The table lists the electron affinity and band gap of 7 films with (11-20) faces, all calculated with PBE in GPAW.

```
crystal         crystal structure              film  electron affinity (eV)  band gap (eV)
AlBN2(11-20)                  R3m             7.2 Å                     2.8            2.0
NaYS2(11-20)                 R-3m             6.0 Å                     2.9            1.7
SiGe2Sn(11-20)               P3m1   8.3 Å, H-capped                     3.5            1.2
Ge(11-20)                     R-3   7.5 Å, H-capped                     3.7            1.0
Si(11-20)                     R-3  11.8 Å, H-capped                     3.9            0.6
PtTeS(11-20)                 P3m1             3.8 Å                     4.1            0.6
InN(11-20)               wurtzite             9.0 Å                     5.0            0.4
```

The band gap and the electron affinity tend to move in opposite directions: a larger band gap usually comes with a smaller electron affinity. The band gap ranges from 0.4 eV for InN(11-20) to 2.0 eV for AlBN2(11-20).